### Calculated band gap, density and lattice parameter a for crystals with the fluorite structure

Here are 9 crystals with the fluorite structure with their band gap, density and lattice parameter a. These values come from MS2 calculations run in GPAW. Keep in mind that the mean atomic mass comes from the formula, not from the calculations.

```
crystal  mean atomic mass (u)  band gap (eV)  density (g/cm³)   a (Å)
GeF2                       37            3.9              4.6  5.4324
NiSi2                      38            0.0              4.8  5.4040
CoSi2                      38            0.0              5.0  5.3357
ZrO2                       41            3.8              6.3  5.0733
ZrS2                       52            0.2              4.2  6.2482
SnF2                       52            3.2              5.4  5.7933
PbF2                       82            4.4              7.9  5.9063
CuSn2                     100            0.0              7.7  6.3687
AuGe2                     114            0.0              9.6  6.1898
```

Take GeF2 3.9 eV, SnF2 3.2 eV, PbF2 4.4 eV. Only one element changes, moving down the periodic table, yet the band gap goes up at some steps and down at others. In this table I can't see any clear relation between mean atomic mass and band gap. The mean band gap is 3.8 eV for the 3 crystals that contain fluorine and 0.7 eV for all the others.